The density of states near the Fermi level, volume per atom, density and Fermi velocity of 6 crystals of space group F-43m are given in the table below. None of these values is measured: each was calculated with PBEsol in VASP 6.6.1.

| crystal | DOS within 0.2 eV of the Fermi level (states/eV per atom) | volume per atom (Å³) | density (g/cm³) | mean Fermi velocity (×10⁵ m/s) |
|---|---|---|---|---|
| AlNi2Ag | 0.564 | 12.66 | 8.3 | 5.72 |
| TiAlAgPd | 0.539 | 15.29 | 7.8 | 2.41 |
| Li2PdSb | 0.307 | 15.58 | 6.5 | 8.21 |
| LiMgPdSn | 0.266 | 16.60 | 6.4 | 9.76 |
| Li2MgCd | 0.371 | 18.77 | 3.3 | 9.38 |
| LiMgIn2 | 0.491 | 21.92 | 4.9 | 9.34 |

In most cases a higher density goes with a smaller volume per atom. LiMgIn2 goes against this. Its density is higher than that of Li2MgCd (4.9 g/cm³ against 3.3 g/cm³), yet its volume per atom is larger (21.92 Å³ against 18.77 Å³). It may seem surprising that LiMgIn2 is denser than Li2MgCd when its volume per atom is larger. The explanation is that its atoms are heavier on average, 65.22 u compared with 37.65 u, and since density is mean atomic mass over volume per atom, this is enough to give LiMgIn2 the higher density. Of the crystals in the table, LiMgIn2 has the largest volume per atom (21.92 Å³) and AlNi2Ag has the smallest volume per atom (12.66 Å³).